Crystals of four elements: volume per atom and density

The table below gives the volume per atom and density of 11 crystals of four elements, calculated with PBEsol in VASP. The mean atomic mass is not a calculated result but follows from the formula.

| crystal | structure | mean atomic mass (u) | volume per atom (Å³) | density (g/cm³) |
|---|---|---|---|---|
| NbW3Si3Ge | Pmm2 | 100 | 15.0 | 11.1 |
| Hf3Ti2MoN6 | C2/m | 68 | 10.5 | 10.7 |
| ScPb2AsO6 | Fm-3m | 63 | 12.1 | 8.7 |
| TiInBi2O6 | Amm2 | 68 | 14.3 | 7.9 |
| Al6Co2RhRu3 | Cm | 57 | 12.6 | 7.5 |
| Ba2TiSnO6 | Amm2 | 54 | 13.6 | 6.6 |
| MgZn4HgO6 | Cm | 49 | 12.7 | 6.4 |
| Y3Al3Ni2Pd | P-6 | 63 | 18.2 | 5.8 |
| Mg2CdPbF8 | I4/mmm | 43 | 12.5 | 5.8 |
| Ga4AsPN2 | P2_1 | 52 | 15.8 | 5.4 |
| Na2TiCrO6 | P4/mmm | 24 | 10.6 | 3.8 |

The values of density span the interval between Na2TiCrO6, with 3.8 g/cm³, and NbW3Si3Ge, with 11.1 g/cm³. On the whole, a higher mean atomic mass goes with a higher density. One departure from the tendency involves Y3Al3Ni2Pd and Ba2TiSnO6. Although Y3Al3Ni2Pd has the higher mean atomic mass of the two, at 63 u against 54 u, its density of 5.8 g/cm³ is lower than the 6.6 g/cm³ of Ba2TiSnO6. With a volume per atom of 18.2 Å³ against 13.6 Å³ for Ba2TiSnO6, Y3Al3Ni2Pd ends up the less dense of the pair despite its heavier atoms. Because density is mean atomic mass divided by volume per atom, the extra room accounts for this entirely.